## Results for crystals of three elements: density of states near the Fermi level and Fermi velocity

Below you will find density of states near the Fermi level and Fermi velocity of 10 crystals of three elements. The numbers come from PBEsol calculations run in FLEUR MaX-R8.1.

| crystal | DOS within 0.2 eV of the Fermi level (states/eV per atom) | mean Fermi velocity (×10⁵ m/s) |
|---|---|---|
| AlAuO2 (R3m) | 0.8 | 0.99 |
| TiNi2Sn (Heusler) | 0.7 | 3.12 |
| VWGe (I4mm) | 0.9 | 3.36 |
| TiGa2Ag (P-6m2) | 0.5 | 3.72 |
| NbMoAs2 (P-3m1) | 0.5 | 4.21 |
| ZrVN2 (R-3m) | 0.5 | 4.50 |
| V2ReW (Heusler) | 0.4 | 7.02 |
| Li2GaIr (F-43m) | 0.3 | 8.26 |
| Ag2HgSn (F-43m) | 0.4 | 9.97 |
| LiCdPd2 (Heusler) | 0.2 | 10.12 |

The density of states near the Fermi level is highest for VWGe, at 0.9 states/eV per atom, and lowest for LiCdPd2, at 0.2 states/eV per atom. Sorting by Fermi velocity mostly sorts by density of states near the Fermi level in reverse: crystals with a higher Fermi velocity generally show a lower density of states near the Fermi level. The trend breaks for VWGe and AlAuO2. With 3.36 ×10⁵ m/s against 0.99 ×10⁵ m/s, the Fermi velocity of VWGe is higher, while its density of states near the Fermi level of 0.9 states/eV per atom is higher than the 0.8 states/eV per atom of AlAuO2.